**Sheets that contain sulfur, calculated band gap, interlayer binding energy, mean nearest-neighbour distance and layer spacing**

Calculated values (rev-vdW-DF2, VASP 6.6.1) of the band gap, interlayer binding energy, mean nearest-neighbour distance and layer spacing are tabulated for 9 sheets that contain sulfur.

| crystal | form | band gap (eV) | binding energy of the two layers (J/m²) | mean nearest-neighbour distance (Å) | layer spacing (Å) |
|---|---|---|---|---|---|
| NbS2 | turned 180°, S over Nb | 0.0 | 0.3805 | 2.477 | 6.106 |
| GeSb2S4 | parallel, S over Sb | 0.0 | 0.2963 | 2.657 | 12.971 |
| NiSO | turned 180°, O over S | 0.0 | −0.0164 | 1.891 | 4.280 |
| GeBiSbS4 | parallel, S over Ge | 0.0 | 0.2940 | 2.678 | 13.012 |
| MgSiS3 | parallel, S over Si | 0.0 | 0.4293 | 2.375 | 9.015 |
| GeSb2Te3S | turned 180°, Te over Te | 0.0 | 0.1976 | 2.909 | 14.527 |
| Ge2Sb2S5 | parallel, S over a deeper S | 0.5 | 0.3039 | 2.687 | 15.461 |
| Bi2S3 | parallel, S over a deeper S | 0.7 | 0.2897 | 2.791 | 9.288 |
| GaS | parallel, S over Ga | 2.1 | 0.2548 | 2.348 | 7.738 |

The mean nearest-neighbour distance and the layer spacing tend to increase together. Against the tendency, the layer spacing of Bi2S3 is smaller than that of GeBiSbS4 (9.288 Å against 13.012 Å), although Bi2S3 has the larger mean nearest-neighbour distance (2.791 Å against 2.678 Å).